This report covers 11 crystals of space group P3m1. Their mean nearest-neighbour distance and density were obtained from GFN1-xTB calculations carried out with tblite. Unlike the other columns, the mean atomic mass needs no calculation. It follows from the formula.

```
crystal	mean nearest-neighbour distance (Å)	mean atomic mass (u)	density (g/cm³)
Si4Ge2PbC3	2.106	50.08	5.177
Si2Ge3C	2.250	47.68	3.975
Al3AsP2	2.389	36.30	2.810
Al2InAs2P	2.425	58.27	4.203
Al4Ga2SbAs5	2.441	61.98	4.454
Ga4AsP3	2.449	55.84	4.056
Al2Ga3InAs6	2.459	68.96	4.883
W3MoSe4S4	2.469	90.97	8.405
Si6Ge9Sn	2.471	58.81	4.111
NbMo3Se4S4	2.497	68.74	6.285
Ge11Sn	2.511	76.47	5.097
```

Most crystals with a larger mean nearest-neighbour distance also show a higher mean atomic mass, but this holds as a tendency rather than a rule. The tendency does not hold for Al3AsP2 and Si4Ge2PbC3. The mean nearest-neighbour distance of Al3AsP2 is larger, 2.389 Å compared with 2.106 Å, but its mean atomic mass, 36.30 u, is lower than that of Si4Ge2PbC3, 50.08 u. Another exception appears when Si6Ge9Sn is compared with Al2Ga3InAs6. Although Si6Ge9Sn has the larger mean nearest-neighbour distance of the two (2.471 Å versus 2.459 Å), its mean atomic mass of 58.81 u is lower than the value of 68.96 u found for Al2Ga3InAs6.